The table lists the bulk modulus and band gap of 8 crystals that contain yttrium, calculated with LDA in VASP 6.6.1.

| crystal | bulk modulus (GPa) | band gap (eV) |
|---|---|---|
| NaYSe2 (R-3m) | 45.6 | 1.586 |
| YScInN3 (P3m1) | 197.9 | 1.064 |
| YAg (CsCl type) | 82.3 | 0.000 |
| YAl3 (Cu3Au type) | 84.7 | 0.000 |
| LuYN2 (P4/mmm) | 193.0 | 0.000 |
| YSc2AlN4 (P4/mmm) | 205.0 | 0.000 |
| YAlGa2N4 (P2/m) | 193.0 | 0.967 |
| Li2Y (cubic Laves) | 27.6 | 0.000 |

No clear connection between the bulk modulus and the band gap appears in these data. Of all entries, YSc2AlN4 has the highest bulk modulus (205.0 GPa) and Li2Y the lowest (27.6 GPa). The 4 crystals that contain nitrogen have a mean bulk modulus of 197.2 GPa, the others one of 60.0 GPa.